The table collects the calculated volume per atom, minimum optical phonon frequency and maximum zone-centre phonon frequency without LO shift of 8 crystals that contain silicon, obtained with PBEsol as implemented in SIESTA.

| crystal | structure | volume per atom (Å³) | min. optical phonon at Γ (cm⁻¹) | max. phonon at Γ, no LO shift (cm⁻¹) |
|---|---|---|---|---|
| ZnCuSi | P-62m | 13.8 | −26.03 | 363.24 |
| SnSiO4 | Pc | 15.1 | 57.75 | 1048.11 |
| PdPtSi | half-Heusler | 15.2 | 176.95 | 341.46 |
| Sc2ZnSi | P4/mmm | 17.5 | 147.01 | 284.23 |
| TiVSi | half-Heusler | 17.6 | 176.51 | 325.94 |
| Si3Ge | R3m | 20.9 | 90.01 | 499.11 |
| Ga2SiS | I-42d | 21.7 | 75.58 | 409.00 |
| LaSi2 | P4_132 | 21.8 | 51.54 | 436.91 |

Within this set, the volume per atom cannot be inferred from the maximum zone-centre phonon frequency without LO shift, as no clear trend connects the two. The largest volume per atom in the table is found for LaSi2 (21.8 Å³), and the smallest volume per atom for ZnCuSi (13.8 Å³).

Imaginary frequencies are given as negative values in the table. Their presence shows that the structure is unstable in this form.